The values below are formation energy, effective hole mass and mean nearest-neighbour distance of 6 crystals that contain oxygen, computed with vdW-DF2 as implemented in SIESTA. The mean atomic mass requires no calculation beyond the formula itself.

```
crystal    structure  formation energy (eV/atom)  hole mass (mₑ)  mean nearest-neighbour distance (Å)  mean atomic mass (u)
Si2GeSnO8         C2                      -2.040            3.11                                 1.71                 31.29
ScTaSi2O8      I-4m2                      -3.228            2.38                                 1.73                 34.17
NaCNO            R3m                      -1.234            2.32                                 1.54                 16.25
ZrHfPb2O6         Cm                      -2.870            1.92                                 2.18                 78.01
Mg2Zn3O5         R3m                      -2.413            0.82                                 2.02                 32.47
Zr8O13           R-3                      -3.475            0.60                                 2.13                 44.66
```

The mean nearest-neighbour distance ranges from 1.54 Å for NaCNO to 2.18 Å for ZrHfPb2O6. The mean atomic mass generally follows the mean nearest-neighbour distance: a larger mean nearest-neighbour distance mostly comes with a higher mean atomic mass. Compare Mg2Zn3O5 and ScTaSi2O8: the mean nearest-neighbour distance is 2.02 Å for Mg2Zn3O5 and 1.73 Å for ScTaSi2O8, yet the mean atomic mass of Mg2Zn3O5, 32.47 u, is lower than that of ScTaSi2O8, 34.17 u.